# Elemental crystals: density of states near the Fermi level and Fermi velocity

We calculated the density of states near the Fermi level and Fermi velocity of 9 elemental crystals. The method was r2SCAN+SOC. The program was the unnamed code. The results are collected in the table below.

```
crystal	structure	DOS within 0.2 eV of the Fermi level (states/eV per atom)	mean Fermi velocity (×10⁵ m/s)
Pa	I4/mmm	2.1	4.77
K	bcc	0.7	9.14
Ag	fcc	0.3	14.71
Zr	bcc	1.8	4.09
Nb	bcc	1.4	5.83
Cs	bcc	1.2	6.15
Na	I4/mmm	0.4	11.16
Pd	fcc	2.0	2.88
Nb	Fddd	1.1	5.80
```

A pattern appears when we sort by Fermi velocity. As the Fermi velocity becomes higher, the density of states near the Fermi level mostly becomes lower. Some crystals may break the pattern. Here is one exception. The Fermi velocity of Pa is 4.77 ×10⁵ m/s, and that of Zr is 4.09 ×10⁵ m/s. So Pa has the higher Fermi velocity. But the density of states near the Fermi level of Pa is higher: 2.1 states/eV per atom, compared with 1.8 states/eV per atom for Zr. Which crystal has the highest density of states near the Fermi level? The answer is Pa, with 2.1 states/eV per atom. The lowest density of states near the Fermi level is found for Ag, with 0.3 states/eV per atom.